Table 1 lists the maximum shift of a host atom and outward shift of the neighbours of 11 manganese vacancies in crystals that contain oxygen, calculated at the PET-OMat-S level with UPET 0.3.1.

```
crystal     crystal structure                        defect  max. shift of a host atom (Å)  mean outward shift of neighbours (Å)
MnAl2O4                spinel  Mn vacancy, cell of 27 atoms                          0.089                                   0.1
Y2Mn2O7                 Fd-3m  Mn vacancy, cell of 43 atoms                          0.220                                   0.2
MnGeO3                    R3c  Mn vacancy, cell of 39 atoms                          0.272                                   0.1
ZrMnO3                    R3c  Mn vacancy, cell of 39 atoms                          0.289                                   0.2
TiMnO3                    R-3  Mn vacancy, cell of 39 atoms                          0.293                                   0.1
Sr2MnO4                I4/mmm  Mn vacancy, cell of 27 atoms                          0.299                                   0.1
Mn2NiO3                 P-3m1  Mn vacancy, cell of 47 atoms                          0.307                                   0.2
Mn2In2O7                Fd-3m  Mn vacancy, cell of 43 atoms                          0.310                                   0.2
Li2Mn3CdO8               R-3m  Mn vacancy, cell of 27 atoms                          0.356                                   0.3
Ti2MnSnO6                  R3  Mn vacancy, cell of 39 atoms                          0.449                                   0.2
Ba2MnO3                  C2/c  Mn vacancy, cell of 23 atoms                          0.607                                   0.3
```

At 0.607 Å, the maximum shift of a host atom of the Mn vacancy in Ba2MnO3 is the largest in the table. That of the Mn vacancy in MnAl2O4, 0.089 Å, is the smallest. A larger outward shift of the neighbours is, for most entries, accompanied by a larger maximum shift of a host atom. Exceptions do occur. The Mn vacancy in Y2Mn2O7 has a larger outward shift of the neighbours than the Mn vacancy in Sr2MnO4 (0.2 Å against 0.1 Å), yet its maximum shift of a host atom is smaller (0.220 Å against 0.299 Å).